Calculations with HSE06 in VASP 6.6.1 supplied the band gaps shown here for 6 crystals of space group Imm2 that contain phosphorus. All crystal structures had been relaxed with LDA before these calculations. Mean atomic mass is not a calculated result but follows from the chemical formula.

| crystal | mean atomic mass (u) | band gap (eV) |
|---|---|---|
| B3SbAsP | 43.35 | 1.20 |
| Al3As2P | 43.63 | 2.11 |
| Al2Ga2InP5 | 46.31 | 2.19 |
| Al3SbAsP | 51.43 | 1.72 |
| Ga3As2P | 65.00 | 2.10 |
| Ga3SbAsP | 72.80 | 1.26 |

Al2Ga2InP5 has the largest band gap in the table, at 2.19 eV, and B3SbAsP the smallest, at 1.20 eV. Sorted by mean atomic mass, the crystals fall in no recognizable order of band gap. B3SbAsP and Al3As2P have nearly the same mean atomic mass (43.35 u and 43.63 u) but clearly different band gap: 1.20 eV against 2.11 eV.